## Calculated Young's modulus, formation energy, Poisson's ratio and bulk modulus for crystals of space group P1

The table below covers 13 crystals of space group P1. Its columns give the Young's modulus, formation energy, Poisson's ratio and bulk modulus. None of these values was measured. They come from PET-OMat-S calculations in UPET.

```json
[
  {"crystal": "AlGa3In4As4P4", "Young's modulus (GPa)": 86.3, "formation energy (eV/atom)": -0.30, "Poisson's ratio": 0.26, "bulk modulus (GPa)": 60.06},
  {"crystal": "MgZn3Si4N8", "Young's modulus (GPa)": 284.1, "formation energy (eV/atom)": -0.94, "Poisson's ratio": 0.24, "bulk modulus (GPa)": 180.94},
  {"crystal": "Mg4HfSi2SnN8", "Young's modulus (GPa)": 195.0, "formation energy (eV/atom)": -1.04, "Poisson's ratio": 0.27, "bulk modulus (GPa)": 140.41},
  {"crystal": "SiGe2Pb", "Young's modulus (GPa)": 67.1, "formation energy (eV/atom)": 0.21, "Poisson's ratio": 0.27, "bulk modulus (GPa)": 48.48},
  {"crystal": "AlGaIn2SeS5", "Young's modulus (GPa)": 68.0, "formation energy (eV/atom)": -0.60, "Poisson's ratio": 0.35, "bulk modulus (GPa)": 73.59},
  {"crystal": "Li2AlInSeS3", "Young's modulus (GPa)": 49.7, "formation energy (eV/atom)": -1.09, "Poisson's ratio": 0.29, "bulk modulus (GPa)": 38.87},
  {"crystal": "ZnCdSn2As2P2", "Young's modulus (GPa)": 73.6, "formation energy (eV/atom)": -0.15, "Poisson's ratio": 0.27, "bulk modulus (GPa)": 52.60},
  {"crystal": "GeSn2TeSe3", "Young's modulus (GPa)": 28.2, "formation energy (eV/atom)": -0.26, "Poisson's ratio": 0.32, "bulk modulus (GPa)": 26.74},
  {"crystal": "Fe4Sb3AsS4", "Young's modulus (GPa)": 217.2, "formation energy (eV/atom)": -0.37, "Poisson's ratio": 0.25, "bulk modulus (GPa)": 145.92},
  {"crystal": "Si9Ge3N16", "Young's modulus (GPa)": 298.4, "formation energy (eV/atom)": -0.90, "Poisson's ratio": 0.25, "bulk modulus (GPa)": 201.62},
  {"crystal": "CsRbSn4Br5Cl5", "Young's modulus (GPa)": 10.1, "formation energy (eV/atom)": -1.33, "Poisson's ratio": 0.23, "bulk modulus (GPa)": 6.15},
  {"crystal": "Zn2HgSe3", "Young's modulus (GPa)": 51.0, "formation energy (eV/atom)": -0.39, "Poisson's ratio": 0.30, "bulk modulus (GPa)": 42.71},
  {"crystal": "Ga6As3PN2", "Young's modulus (GPa)": 131.4, "formation energy (eV/atom)": -0.30, "Poisson's ratio": 0.24, "bulk modulus (GPa)": 85.24}
]
```

Crystals with a higher Young's modulus tend to have a higher bulk modulus as well. AlGa3In4As4P4 and AlGaIn2SeS5 break the pattern. AlGa3In4As4P4 has the higher Young's modulus, at 86.3 GPa against 68.0 GPa. Its bulk modulus, 60.06 GPa, is lower than the 73.59 GPa of AlGaIn2SeS5.